The elastic constant C44 and elastic constant C11 of crystals of space group I-42m that contain phosphorus

Each of the 9 crystals of space group I-42m that contain phosphorus in this table comes with its elastic constant C44 and elastic constant C11, as calculated with PET-OMat-S in UPET.

```
crystal,C44 (GPa),C11 (GPa)
Re3P,71,440.84
Cr3P,107,319.66
Nb3P,66,249.13
BeAl2SiP4,72,136.07
Li3PO4,63,121.06
Al4As3P,53,108.57
In2CdSnP4,42,84.58
In4As3P,36,74.60
LiAg2PS4,21,54.91
```

No crystal in the table exceeds the elastic constant C11 of Re3P, at 440.84 GPa, and none falls below that of LiAg2PS4, at 54.91 GPa. Crystals with a higher elastic constant C11 tend to have a higher elastic constant C44 as well, though not in every case. Compare Re3P with Cr3P. Re3P has a higher elastic constant C11, 440.84 GPa against 319.66 GPa, and still its elastic constant C44, at 71 GPa, is lower than that of Cr3P, at 107 GPa.